Results for crystals of space group Fddd: lattice parameter a, electronic permittivity, density and static permittivity

The table below lists the lattice parameter a, electronic permittivity, density and static permittivity of 7 crystals of space group Fddd, all calculated with r2SCAN in the unnamed plane-wave code.

<table>
<tr><th>crystal</th><th>a (Å)</th><th>electronic relative permittivity</th><th>density (g/cm³)</th><th>static relative permittivity</th></tr>
<tr><td>Na2SO4</td><td>5.856</td><td>2.2</td><td>2.7</td><td>5.30</td></tr>
<tr><td>Na2SeO4</td><td>6.090</td><td>2.4</td><td>3.3</td><td>5.71</td></tr>
<tr><td>NaH2N</td><td>7.838</td><td>2.4</td><td>1.4</td><td>5.03</td></tr>
<tr><td>LiH2N</td><td>6.735</td><td>2.6</td><td>1.2</td><td>6.13</td></tr>
<tr><td>K2Li2GeSe4</td><td>6.560</td><td>4.6</td><td>3.3</td><td>11.57</td></tr>
<tr><td>K2Ag2GeSe4</td><td>6.665</td><td>5.6</td><td>4.5</td><td>12.00</td></tr>
<tr><td>K2Au2GeSe4</td><td>6.431</td><td>5.6</td><td>5.6</td><td>10.19</td></tr>
</table>

Of all crystals in the table, K2Ag2GeSe4 has the highest static permittivity (12.00) and NaH2N the lowest static permittivity (5.03). There is a rough trend that the electronic permittivity is higher where the static permittivity is higher. The trend breaks for Na2SO4 and NaH2N. Na2SO4 has a static permittivity of 5.30 and NaH2N one of 5.03, yet the electronic permittivity is 2.2 for Na2SO4 and 2.4 for NaH2N, so lower for Na2SO4. The mean static permittivity is 11.25 for the 3 crystals that contain potassium and 5.54 for all other crystals in the table.

A word of caution: some of these crystals exist only on paper, and calculations of this kind can't tell us which ones can be made.